The Poisson's ratio, lattice parameter a, Debye temperature and shear modulus of 9 crystals with the rock-salt structure follow, all computed in UPET with PET-MAD-S 1.6.

\begin{tabular}{lrrrr}
\hline
crystal & Poisson's ratio & a (Å) & elastic Debye temperature (K) & shear modulus (GPa) \\
\hline
NiO & 0.40 & 4.1122 & 429.25 & 48.9 \\
NbN & 0.37 & 4.4197 & 456.59 & 74.4 \\
NbGe & 0.36 & 5.2408 & 286.97 & 38.5 \\
ZnTe & 0.26 & 5.7324 & 249.32 & 31.7 \\
TiP & 0.25 & 4.9902 & 558.81 & 75.0 \\
NaBr & 0.25 & 5.9496 & 227.74 & 13.6 \\
MgTe & 0.22 & 5.9531 & 284.57 & 31.6 \\
LiI & 0.21 & 5.9884 & 209.63 & 15.1 \\
ZrC & 0.20 & 4.7238 & 680.35 & 155.4 \\
\hline
\end{tabular}

Sorting by Debye temperature roughly reverses the order by lattice parameter a: the higher the Debye temperature, the smaller the lattice parameter a, on the whole. Exceptions exist, among them TiP and NiO. The Debye temperature of TiP is higher (558.81 K versus 429.25 K), while its lattice parameter a is larger (4.9902 Å versus 4.1122 Å). The largest lattice parameter a belongs to LiI (5.9884 Å), the smallest to NiO (4.1122 Å).